### Table of electron affinity and minimum direct gap for films with (11-20) faces

Calculated values (vdW-DF, SIESTA) of the electron affinity and minimum direct gap for 15 films with (11-20) faces follow. All calculations use structures relaxed earlier with PBEsol.

```
crystal          crystal structure                    film  electron affinity (eV)  minimum direct gap (eV)
GaAlP2(11-20)                    –   8 Å, P at the surface                     4.2                      1.8
GaAlN2(11-20)                 P3m1                   9.4 Å                     3.4                      2.5
AlGaO3(11-20)                  R3c                   4.9 Å                     4.8                      2.1
AlGaSbP(11-20)                   –  8 Å, Sb at the surface                     3.9                      0.6
InGaZnO4(11-20)                R3m                   8.3 Å                     4.7                      1.7
AlGaPN(11-20)                    –   8 Å, N at the surface                     4.7                      0.2
MgAlGaO4(11-20)                R3m                   7.9 Å                     3.3                      2.6
NaInSe2(11-20)                R-3m                   6.0 Å                     3.7                      0.9
AlGaAsP(11-20)                   –  8 Å, As at the surface                     4.1                      1.7
MgZn3O4(11-20)                P3m1                   8.1 Å                     3.7                      2.1
Na3LiS4(11-20)               P-6m2                  10.8 Å                     2.9                      1.3
ZnGeO3(11-20)                  R-3                   7.5 Å                     5.1                      2.1
K4PdPt(11-20)                 R-3m                  10.7 Å                     1.5                      1.0
AlInO3(11-20)                  R3c                   7.7 Å                     4.8                      1.9
B2PN(11-20)                    R3m                   7.2 Å                     4.8                      1.0
```

Knowing the electron affinity of a crystal in this table says little about its minimum direct gap. Of all entries, ZnGeO3(11-20) has the largest electron affinity, at 5.1 eV, and K4PdPt(11-20) the smallest, at 1.5 eV.